**Computed defect formation energy, outward shift of the neighbours, density of states near the Fermi level and maximum shift of a host atom for a set of point defects in crystals that contain aluminium**

We compute the defect formation energy, outward shift of the neighbours, density of states near the Fermi level and maximum shift of a host atom of 10 point defects in crystals that contain aluminium with PBEsol, using the unnamed plane-wave code, and collect the results in the table below.

```
crystal      crystal structure                                                                  defect  defect formation energy (eV)  mean outward shift of neighbours (Å)  DOS within 0.4 eV of the Fermi level (states/eV per atom)  max. shift of a host atom (Å)
Ti2AlN                    Cmcm  N vacancy, −0.5% biaxial strain in the (10-10) plane, cell of 31 atoms                          4.98                                  0.05                                                       0.54                           0.06
Al3NiRu                   I4mm                                     Al-on-Ni antisite, cell of 25 atoms                          1.55                                  0.03                                                       0.22                           0.14
Al2CoCu                 P4/mmm                                     Al-on-Cu antisite, cell of 32 atoms                          0.93                                  0.02                                                       0.41                           0.10
Zn3Al2Pt3                   Pm                      Pt-on-Al antisite (13-fold site), cell of 32 atoms                          0.82                                  0.02                                                       0.32                           0.28
Sr2AlGa3Au4              P-4m2                       Ga-on-Au antisite (site 1 of 3), cell of 30 atoms                          0.21                                  0.00                                                       0.43                           0.10
YAlRu3Si                 P-6m2                                     Ru-on-Al antisite, cell of 36 atoms                          1.99                                 -0.01                                                       0.93                           0.04
Sc2AlSi2                P4/mbm                                     Si-on-Sc antisite, cell of 30 atoms                          3.52                                 -0.01                                                       0.40                           0.09
AlCo                 CsCl type                                            Al vacancy, cell of 31 atoms                          3.41                                 -0.01                                                       0.41                           0.04
Ti4Al2WC3                  R3m              W-on-Al antisite (next to 6 Al and 6 Ti), cell of 40 atoms                          2.36                                 -0.01                                                       0.44                           0.03
ZrAl3                   I4/mmm                              Al vacancy (site 1 of 3), cell of 39 atoms                          2.07                                 -0.03                                                       0.32                           0.08
```

Of all entries, the Ru-on-Al antisite in YAlRu3Si shows the highest density of states near the Fermi level, at 0.93 states/eV per atom, while the Al-on-Ni antisite in Al3NiRu shows the lowest density of states near the Fermi level, at 0.22 states/eV per atom. A higher density of states near the Fermi level mostly goes with a smaller maximum shift of a host atom in this set. The trend does not hold for the Al-on-Cu antisite in Al2CoCu and the Al vacancy in ZrAl3. Although the density of states near the Fermi level of the Al-on-Cu antisite in Al2CoCu is higher (0.41 states/eV per atom against 0.32 states/eV per atom), its maximum shift of a host atom is larger (0.10 Å against 0.08 Å).